Crystals that contain zinc: band gap, mean nearest-neighbour distance and formation energy

The numbers below are calculated, not measured. They give band gap, mean nearest-neighbour distance and formation energy for 9 crystals that contain zinc, from PBEsol runs in VASP 6.6.1.

```
crystal	structure	band gap (eV)	mean nearest-neighbour distance (Å)	formation energy (eV/atom)
ZnBePb2As4	I-42m	0.000	2.401	0.02
Zn3NCl3	Pm-3m	0.000	2.397	-0.34
Zn7Pt3	Im-3m	0.000	2.547	-0.22
Ca2MgZnPd	Imm2	0.000	2.817	-0.41
ZnHgSi2B4C2	Pm	0.000	1.866	0.43
Mg10ZnPb	P-62m	0.000	3.064	-0.01
CaZn2CdO4	Pm	0.898	2.035	-1.71
MgZn2O3	I4/mmm	1.489	2.119	-1.87
K2ZnC2O6	R-3m	2.877	1.630	-1.67
```

The formation energy ranges from -1.87 eV/atom for MgZn2O3 to 0.43 eV/atom for ZnHgSi2B4C2. If you sort by band gap, the formation energy mostly drops as you go. A larger band gap tends to mean a lower formation energy. K2ZnC2O6 and CaZn2CdO4 go against this. K2ZnC2O6 has the larger band gap of the two (2.877 eV against 0.898 eV), but its formation energy is higher: -1.67 eV/atom against -1.71 eV/atom. I split the table. The 3 crystals that contain oxygen average -1.75 eV/atom in formation energy. The remaining ones average -0.09 eV/atom.

Band gaps from PBEsol are usually smaller than measured ones.